# Calculated band gap and lattice parameter a of crystals of space group Pa-3

Collected here are the band gap and lattice parameter a of 8 crystals of space group Pa-3, as obtained from LAK calculations in VASP.

```
crystal  band gap (eV)  a (Å)
WSb2               0.0   6.78
TlHO2              0.0   5.59
MgSe2              2.4   6.53
InHO2              2.5   5.37
MgH2               3.5   4.79
ScHO2              4.7   5.24
LuHO2              5.3   5.49
AlHO2              6.7   4.77
```

Where the band gap is larger, the lattice parameter a is mostly smaller. LuHO2 and MgH2 run against this tendency: the band gap of LuHO2 is larger (5.3 eV against 3.5 eV), yet its lattice parameter a is larger (5.49 Å against 4.79 Å).